Computed values of band gap, ionisation energy and electron affinity for films with (001) faces

The table below lists the band gap, ionisation energy and electron affinity of 7 films with (001) faces, all calculated with PBE in PySCF 2.15.1. Before these calculations, the structures had been relaxed with another method, r2SCAN.

| crystal | crystal structure | film | band gap (eV) | ionisation energy (eV) | electron affinity (eV) |
|---|---|---|---|---|---|
| SnS2(001) | Fd-3m | 10.5 Å | 0.9 | 5.9 | 5.0 |
| InAs(001) | Pa-3 | 11.3 Å | 0.4 | 4.7 | 4.3 |
| CsI3(001) | Pnma | 5.0 Å | 2.0 | 6.0 | 4.0 |
| BaSe(001) | rock salt | 10.0 Å | 2.1 | 4.2 | 2.2 |
| SrTe(001) | rock salt | 13.4 Å | 2.1 | 4.1 | 2.0 |
| LiBr(001) | rock salt | 13.8 Å | 5.0 | 6.9 | 1.9 |
| BaO2(001) | I4/mmm | 3.4 Å | 2.5 | 4.2 | 1.7 |

The band gap is largest for LiBr(001) (5.0 eV) and smallest for InAs(001) (0.4 eV). A larger electron affinity and a smaller band gap tend to go together in these crystals, even if not every crystal fits the pattern. Not every pair follows this pattern. Compare SnS2(001) and InAs(001): SnS2(001) has the larger electron affinity, 5.0 eV to 4.3 eV, and still its band gap, 0.9 eV, is larger than the 0.4 eV of InAs(001).